This memo covers 6 crystals of the CsCl type that contain ruthenium. For each, elastic constant C11, density of states near the Fermi level, transverse speed of sound and lattice parameter a were calculated with PBE, using CP2K.

\begin{tabular}{lrrrr}
\hline
crystal & C11 (GPa) & DOS within 0.2 eV of the Fermi level (states/eV per atom) & transverse speed of sound (km/s) & a (Å) \\
\hline
ZrRu & 339 & 0.321 & 3.0 & 3.2802 \\
HfRu & 375 & 0.223 & 2.7 & 3.2465 \\
TiRu & 419 & 0.267 & 3.6 & 3.0814 \\
GaRu & 294 & 0.957 & 3.0 & 3.0338 \\
VRu & 327 & 1.639 & 3.0 & 3.0113 \\
AlRu & 316 & 0.815 & 3.7 & 3.0031 \\
\hline
\end{tabular}

Sorting by elastic constant C11 roughly reverses the order by density of states near the Fermi level. A higher elastic constant C11 mostly means a lower density of states near the Fermi level. An exception: TiRu has a higher elastic constant C11 than HfRu (419 GPa, 375 GPa), but a higher density of states near the Fermi level (0.267 states/eV per atom, 0.223 states/eV per atom). Going down the group, with all else fixed, the elastic constant C11 changes direction: TiRu 419 GPa, ZrRu 339 GPa, HfRu 375 GPa.